Calculations with PBE, run in VASP 6.6.1, supplied the density and mean nearest-neighbour distance of the 9 crystals that contain nickel collected in the table below. The mean atomic mass does not come from the calculations at all but simply from the composition in the formula.

| crystal | structure | density (g/cm³) | mean nearest-neighbour distance (Å) | mean atomic mass (u) |
|---|---|---|---|---|
| Ni3Ag2Au | P-3m1 | 11.429 | 2.64 | 98 |
| Ni2PtRuSi2Ge2 | Pm | 8.998 | 2.38 | 77 |
| Hf2Ni3Si4 | Cmce | 8.774 | 2.42 | 72 |
| Al4NiCu2Pt | Pmm2 | 7.547 | 2.55 | 61 |
| Ti3Ni2 | P-3m1 | 5.614 | 2.53 | 52 |
| Ni7PtSi8 | Cm | 6.819 | 2.30 | 52 |
| CoNi2Cu3P3 | Amm2 | 7.131 | 2.30 | 51 |
| NiS | R3m | 5.437 | 2.26 | 45 |
| Mg6FeNiO8 | Fm-3m | 4.202 | 2.11 | 24 |

Broadly speaking, a higher mean atomic mass goes hand in hand with a larger mean nearest-neighbour distance in this table. Not every crystal follows suit. Although Ni2PtRuSi2Ge2 exceeds Al4NiCu2Pt in mean atomic mass, with 77 u against 61 u, its mean nearest-neighbour distance of 2.38 Å is smaller than that of Al4NiCu2Pt, which is 2.55 Å. At one end of the range stands Ni3Ag2Au, whose mean nearest-neighbour distance of 2.64 Å is the largest here. At the other end is Mg6FeNiO8, with 2.11 Å.